For 8 crystals of three elements, I calculated minimum direct gap, mean nearest-neighbour distance and density with HSE12s in VASP 6.6.1, and the table collects them.

| crystal | minimum direct gap (eV) | mean nearest-neighbour distance (Å) | density (g/cm³) |
|---|---|---|---|
| GaInAs2 (P3m1) | 0.5 | 2.5043 | 5.447 |
| ZrIrAs (half-Heusler) | 1.2 | 2.6330 | 10.587 |
| ZrPdSn (half-Heusler) | 1.3 | 2.7410 | 8.284 |
| HfPdSn (half-Heusler) | 1.6 | 2.7237 | 10.773 |
| ScCuS2 (I-42d) | 2.7 | 2.3881 | 3.342 |
| PbTiO3 (R3m) | 3.6 | 1.9760 | 8.224 |
| PbZrO3 (R3m) | 4.3 | 2.0983 | 7.933 |
| CsNO3 (R3m) | 5.8 | 1.6229 | 3.025 |

The highest density in the table belongs to HfPdSn at 10.773 g/cm³, and the lowest to CsNO3 at 3.025 g/cm³. There is a tendency for density and mean nearest-neighbour distance to rise together: where the density is higher, the mean nearest-neighbour distance is usually larger too. Against the tendency, PbTiO3 and GaInAs2 stand the other way round in mean nearest-neighbour distance: PbTiO3 has the higher density (8.224 g/cm³ vs. 5.447 g/cm³), but a mean nearest-neighbour distance of 1.9760 Å, which is smaller than 2.5043 Å. The 3 crystals that contain zirconium have a mean density of 8.935 g/cm³, the others one of 6.162 g/cm³. Take ZrPdSn and PbTiO3: almost equal in density, at 8.284 g/cm³ and 8.224 g/cm³, but clearly apart in mean nearest-neighbour distance, at 2.7410 Å and 1.9760 Å.